## Computed values for crystals of two elements: formation energies

Calculations with RPA@r2SCAN in VASP give the formation energies of the 8 crystals of two elements listed in the table below. The structures used here are not relaxed with the present method but had been relaxed earlier with r2SCAN+D3(BJ). Unlike the other columns, the mean atomic mass is not calculated but follows from the formula alone.

```
crystal             formation energy (eV/atom)  mean atomic mass (u)
BeSe (wurtzite)                          -1.03                    44
CdSe (wurtzite)                          -0.73                    96
InTe (R-3m)                              -0.41                   121
CdSe (zinc blende)                       -0.72                    96
HgSe (P3_221)                            -0.23                   140
CO2 (rutile)                             -1.38                    15
CdSe (NiAs type)                         -0.61                    96
HgF (rock salt)                          -0.74                   110
```

- Crystals with a higher mean atomic mass tend to have a higher formation energy as well, though the rule is not without exceptions.
- Exceptions exist, and HgF and CdSe (zinc blende) provide one. Although HgF has the higher mean atomic mass of the two, 110 u against 96 u, its formation energy of -0.74 eV/atom is lower than that of CdSe (zinc blende), -0.72 eV/atom.
- The formation energy spans a range from -1.38 eV/atom for CO2 up to -0.23 eV/atom for HgSe.